## Work function, density of states near the Fermi level, surface energy and mean nearest-neighbour distance of films that contain palladium

This entry covers 7 films that contain palladium. Their work function, density of states near the Fermi level, surface energy and mean nearest-neighbour distance were calculated with PBE, using VASP.

| crystal | crystal structure | film | work function (eV) | DOS within 0.2 eV of the Fermi level (states/eV per atom) | surface energy (J/m²) | mean nearest-neighbour distance (Å) |
|---|---|---|---|---|---|---|
| PdTeSe(11-20) | P3m1 | 9.9 Å | 4.603 | 0.29 | 0.528 | 2.53 |
| AlPd(110) | CsCl type | 6.5 Å | 4.706 | 0.44 | 1.190 | 2.62 |
| NiPdGe(010) | Amm2 | 5.5 Å | 4.606 | 0.46 | 1.504 | 2.40 |
| PdBi2(110) | C2/m | 8.2 Å | 4.132 | 0.49 | 0.637 | 2.79 |
| PdPb2(101) | I4/mcm | 11.3 Å | 3.977 | 0.52 | 0.480 | 2.90 |
| Pd2Ir2SiGe(11-20) | P3m1 | 6.2 Å | 4.774 | 0.52 | 1.464 | 2.43 |
| Pd2Rh(100) | C2/m | 20.2 Å | 5.253 | 2.22 | 1.701 | 2.71 |

In this table, the surface energy tends to be higher where the work function is larger. PdTeSe(11-20) and PdBi2(110) do not fit the tendency. The work function is 4.603 eV for PdTeSe(11-20) and 4.132 eV for PdBi2(110). The surface energy is 0.528 J/m² for PdTeSe(11-20) and 0.637 J/m² for PdBi2(110), so the surface energy of PdTeSe(11-20) is lower. The largest work function here is 5.253 eV, for Pd2Rh(100). The smallest is 3.977 eV, for PdPb2(101).